# Effective hole mass, minimum direct gap and effective electron mass of crystals that contain tin

Using PBE+D3(BJ) as implemented in VASP, the effective hole mass, minimum direct gap and effective electron mass of 6 crystals that contain tin were calculated. The results are shown below. Structural relaxation had been done earlier, with PBE.

| crystal | structure | hole mass (mₑ) | minimum direct gap (eV) | electron mass (mₑ) |
|---|---|---|---|---|
| SnSiO4 | C222_1 | 3.94 | 3.0 | 0.6 |
| Si5SnC6 | P31m | 0.65 | 2.5 | 0.4 |
| Si4SnC5 | P3m1 | 0.61 | 2.2 | 0.3 |
| Si4SnC5 | I-4m2 | 0.53 | 1.2 | 0.3 |
| Zn4SiGeSn2O12 | R3 | 2.60 | 1.5 | 0.2 |
| CsRbSn2Br6 | P4/mmm | 0.07 | 0.7 | 0.1 |

The minimum direct gap is largest for SnSiO4 and smallest for CsRbSn2Br6, with values of 3.0 eV and 0.7 eV. In general, the effective electron mass tends to be larger where the minimum direct gap is larger, though not in every case. Zn4SiGeSn2O12 goes against this trend. Its minimum direct gap is larger than that of Si4SnC5 (I-4m2), 1.5 eV against 1.2 eV. Yet its effective electron mass is smaller, 0.2 mₑ against 0.3 mₑ.